Crystals of two elements: mean nearest-neighbour distance and density from calculation

Using SIESTA 5.4.2 at the AM05 level, the mean nearest-neighbour distance and density were worked out for 10 crystals of two elements, as the table shows. Unlike the other columns, the mean atomic mass required no calculation beyond the formula.

\begin{tabular}{lrrrr}
\hline
crystal & structure & mean atomic mass (u) & mean nearest-neighbour distance (Å) & density (g/cm³) \\
\hline
TiO2 & P4\_2/nmc & 26.6 & 1.89 & 4.545 \\
Si11C & Pmm2 & 26.7 & 2.21 & 2.430 \\
InAs & wurtzite & 94.9 & 2.65 & 5.456 \\
GeSe & rock salt & 75.8 & 2.82 & 5.597 \\
Cu3Pt & Cu3Au type & 96.4 & 2.59 & 13.077 \\
Si5Ge3 & Cm & 44.8 & 2.38 & 3.484 \\
GaH3 & Fd-3m & 18.2 & 1.76 & 2.397 \\
Si5Sn3 & Cm & 62.1 & 2.45 & 4.067 \\
BaSi & Cmcm & 82.7 & 2.93 & 4.511 \\
NaAu2 & P6/mmm & 139.0 & 2.79 & 12.248 \\
\hline
\end{tabular}

Crystals with a higher mean atomic mass mostly had a larger mean nearest-neighbour distance as well. One exception was Cu3Pt compared with GeSe. Its mean atomic mass was higher, at 96.4 u versus 75.8 u, but its mean nearest-neighbour distance, at 2.59 Å, was smaller than the 2.82 Å of GeSe. At one end of the range was BaSi, with a mean nearest-neighbour distance of 2.93 Å. At the other was GaH3, with 1.76 Å.